Calculations with PBE, performed in GPAW 26.7.0, provide the Poisson's ratio and density of states near the Fermi level of 6 crystals of the CsCl type that contain mercury, which are shown in the table.

| crystal | Poisson's ratio | DOS within 0.2 eV of the Fermi level (states/eV per atom) |
|---|---|---|
| CuHg | 0.40 | 0.3 |
| LaHg | 0.36 | 1.5 |
| YHg | 0.32 | 1.0 |
| LiHg | 0.28 | 0.3 |
| SrHg | 0.27 | 0.7 |
| CaHg | 0.27 | 0.6 |

Sorting the crystals by Poisson's ratio reveals no consistent pattern in their density of states near the Fermi level.